Computed change in volume per atom and distance to the site's neighbours of selected point defects in crystals that contain iron

The following table summarises change in volume per atom and distance to the site's neighbours for 17 point defects in crystals that contain iron. The values were computed in UPET at the PET-OMat-S level.

| crystal | crystal structure | defect | change in volume (%) | mean distance to neighbours (Å) |
|---|---|---|---|---|
| TiFeO3 | R3c | Pb-doped, cell of 40 atoms | 4.868 | 2.44 |
| YFe2Si2 | I4/mmm | Pt-doped, cell of 25 atoms | 1.390 | 2.39 |
| Fe3Ni4Pd3Pt2 | P2/m | 25% Cu | 0.888 | 2.66 |
| MnFeCo3Ni3 | P4mm | 8.33% Pd | 1.587 | 2.56 |
| Fe2B | I4/mcm | 6.25% C | -0.154 | 2.15 |
| FeAs2 | Pnnm | 25% P | -4.343 | 2.31 |
| FeCo6Ni5 | P3m1 | 20% Pd | 4.486 | 2.60 |
| Fe11Si5 | Pm-3m | 5% Sb | 1.600 | 2.53 |
| NbFeCo3Cu3 | P-4m2 | 16.7% Zn | 2.504 | 2.65 |
| BiFeO3 | R3c | Na-doped, cell of 40 atoms | 2.014 | 2.32 |
| Zr2V3Fe | R-3m | Ti-doped, cell of 24 atoms | -1.227 | 3.00 |
| CrFeTe2 | P3m1 | 16.7% In | 5.100 | 3.51 |
| Fe5Co2Ni3 | P4/mmm | 20% Zn | 1.114 | 2.57 |
| FeGe | P2_13 | Co-doped, cell of 32 atoms | -0.110 | 2.67 |
| ScTi3Fe8 | R3m | Mn-doped, cell of 36 atoms | -0.054 | 2.44 |
| Fe4Co | R-3m | 25% Mn | -0.596 | 2.46 |
| Zr2FeCo3 | R-3m | 12.5% Na | -0.028 | 2.91 |

The largest change in volume per atom in the table is found for CrFeTe2 with 16.7% In (5.100 %), the smallest for FeAs2 with 25% P (-4.343 %). Within this set, the change in volume per atom cannot be inferred from the distance to the site's neighbours, as no clear relation between them is seen. FeAs2 with 25% P and Na-doped BiFeO3 have nearly the same distance to the site's neighbours (2.31 Å and 2.32 Å) but clearly different values of the change in volume per atom (-4.343 % and 2.014 %).